## Computed band gap, volume per atom and lattice parameter c of crystals of space group I-42d that contain sulfur

The values of band gap, volume per atom and lattice parameter c below were calculated, not measured. They cover 14 crystals of space group I-42d that contain sulfur and were obtained with PBE in VASP.

| crystal | band gap (eV) | volume per atom (Å³) | c (Å) |
|---|---|---|---|
| SnS2 | 1.923 | 30.77 | 9.8646 |
| SiS2 | 3.293 | 23.12 | 8.7153 |
| GeS2 | 2.564 | 25.37 | 9.0955 |
| Y2CdS4 | 1.810 | 24.69 | 8.1465 |
| CuBiS2 | 0.240 | 24.82 | 11.5170 |
| ScCuS2 | 1.151 | 21.24 | 11.4016 |
| La2CdS4 | 1.773 | 23.94 | 9.0099 |
| La2PbS4 | 2.153 | 24.45 | 8.7777 |
| HfS2 | 2.501 | 32.78 | 10.4443 |
| AlAgS2 | 1.881 | 21.62 | 10.5012 |
| CdBi2S4 | 1.053 | 27.07 | 8.2666 |
| Sc2CdS4 | 1.276 | 21.31 | 7.5816 |
| CuBS2 | 1.760 | 14.29 | 9.0696 |
| CrS2 | 0.000 | 24.64 | 9.7322 |

In these data, the lattice parameter c does not follow the band gap in any clear way. Each step down the group in Sc2CdS4 7.5816 Å, Y2CdS4 8.1465 Å, La2CdS4 9.0099 Å brings a rise in the lattice parameter c. For the 4 crystals that contain cadmium, the mean lattice parameter c is 8.2511 Å. For the rest it is 9.9119 Å.